Computed minimum direct gaps in crystals of space group R-3

The table below lists the minimum direct gaps of 9 crystals of space group R-3, which I calculated with r2SCAN+rVV10 in VASP 6.6.1. I should add that the structures themselves were relaxed earlier with PBEsol, not with the method used for these values. One column differs from the others: the mean atomic mass is given by the formula, not by the calculations.

\begin{tabular}{lrr}
\hline
crystal & minimum direct gap (eV) & mean atomic mass (u) \\
\hline
HfCdB2O6 & 5.212 & 40.9 \\
SICl & 1.710 & 64.8 \\
Li8PbO6 & 3.194 & 23.9 \\
MnGeO3 & 1.980 & 35.1 \\
Li8SnO6 & 4.872 & 18.0 \\
ScAl3O6 & 5.810 & 22.2 \\
TiSnO3 & 1.631 & 42.9 \\
IClO & 1.719 & 59.4 \\
MnSnO3 & 0.785 & 44.3 \\
\hline
\end{tabular}

Of the crystals in the table, ScAl3O6 has the largest minimum direct gap (5.810 eV) and MnSnO3 the smallest (0.785 eV). On the whole, crystals with a larger minimum direct gap have a lower mean atomic mass, though the rule is not strict. I would point to HfCdB2O6 and Li8PbO6 as a case that goes against this. Although HfCdB2O6 has the larger minimum direct gap (5.212 eV, compared with 3.194 eV), its mean atomic mass (40.9 u) is higher than that of Li8PbO6 (23.9 u). Likewise, SICl has a larger minimum direct gap than MnSnO3, at 1.710 eV compared with 0.785 eV, while its mean atomic mass, 64.8 u, is higher than that of MnSnO3, which is 44.3 u.